## Band gap and effective hole mass of crystals of space group Amm2

Each row gives band gap and effective hole mass for one of 6 crystals of space group Amm2. The numbers were calculated with LDA, using Quantum ESPRESSO 7.5. All calculations start from structures relaxed with PBEsol. LDA tends to give band gaps that are too small compared with measurements.

```
crystal     band gap (eV)  hole mass (mₑ)
In2IBr               0.78           0.226
BaHf2PbO6            3.75           0.772
Ba2ScNbO6            1.38           1.646
CaHf2PbO6            3.18           0.610
Cs2PdBr3Cl           1.42           3.160
Mg4H7F               3.62           1.256
```

Of all entries, BaHf2PbO6 has the largest band gap, 3.75 eV. In2IBr has the smallest one, 0.78 eV. The band gap does not follow the effective hole mass in any obvious way.